For 15 crystals that contain magnesium, the table gives Young's modulus, elastic constant C44, transverse speed of sound and Poisson's ratio as calculated with MACE-MPA-0 in MACE.

```
crystal	Young's modulus (GPa)	C44 (GPa)	transverse speed of sound (km/s)	Poisson's ratio
Mg2AlCuS4 (I-42m)	62.76	32.0	2.979	0.333
Mg4TeSe3 (P-43m)	46.25	24.2	2.282	0.331
Mg3Zn2CdSe6 (P3m1)	48.88	15.4	2.112	0.329
Mg3AlGaO6 (R3m)	115.70	52.4	3.446	0.369
Mg2Zn2GeSn3O12 (R3)	161.56	44.8	3.239	0.321
CaMg9Fe2 (P6/mmm)	50.80	18.8	2.908	0.261
Mg2Si (antifluorite)	80.37	30.1	4.045	0.230
MgCuSeS (P3m1)	29.81	7.2	1.695	0.408
PrMgCd2 (Heusler)	59.60	28.3	1.893	0.286
MgZnS2 (R3m)	63.50	19.4	2.846	0.332
MgSe (wurtzite)	47.59	16.9	2.375	0.335
MgSiN2 (P3m1)	117.77	25.2	3.783	0.360
La3Mg (Cu3Au type)	37.60	20.9	1.681	0.235
MgTeO (R3)	30.24	15.8	1.437	0.406
Ca2MgO3 (P-3m1)	185.37	78.5	4.737	0.231
```

With 185.37 GPa, Ca2MgO3 has the highest Young's modulus in the table, while MgCuSeS has the lowest, 29.81 GPa. A tendency is clear: where the Young's modulus is higher, the transverse speed of sound is mostly higher too. Mg2Zn2GeSn3O12 runs against this: its Young's modulus is higher than that of Mg2Si (161.56 GPa against 80.37 GPa), yet its transverse speed of sound, 3.239 km/s, is lower than the 4.045 km/s of Mg2Si. For the 4 crystals that contain oxygen, the mean Young's modulus comes to 123.22 GPa. The other crystals give a mean of 58.63 GPa.

As with any calculation of this kind, there is no indication of whether all these crystals can be made. Some exist only on paper.